Crystals of three elements compared by volume per atom, elastic constant C33 and elastic constant C13

Below are the volume per atom, elastic constant C33 and elastic constant C13 of 6 crystals of three elements. The values are results of MACE-MPA-0+D3(BJ) calculations carried out with MACE 0.3.16.

| crystal | volume per atom (Å³) | C33 (GPa) | C13 (GPa) |
|---|---|---|---|
| KLiS2 (P6_3/mmc) | 22.1 | 47 | 15 |
| CaZnO2 (R3m) | 14.8 | 170 | 67 |
| TiSiO4 (I4_1md) | 9.2 | 582 | 182 |
| Sc2Te2Se (R3m) | 26.6 | 51 | 6 |
| Al5GaN6 (P3m1) | 10.6 | 295 | 91 |
| Si3Pb3N8 (P-6) | 13.8 | 206 | 34 |

The largest volume per atom in the table is that of Sc2Te2Se, 26.6 Å³, and the smallest is that of TiSiO4, 9.2 Å³. There is a tendency for the volume per atom to be smaller in crystals whose elastic constant C33 is higher. The trend is broken by Sc2Te2Se and KLiS2. With 51 GPa, Sc2Te2Se has a higher elastic constant C33 than KLiS2 with 47 GPa, but the volume per atom of Sc2Te2Se (26.6 Å³) is larger than that of KLiS2 (22.1 Å³).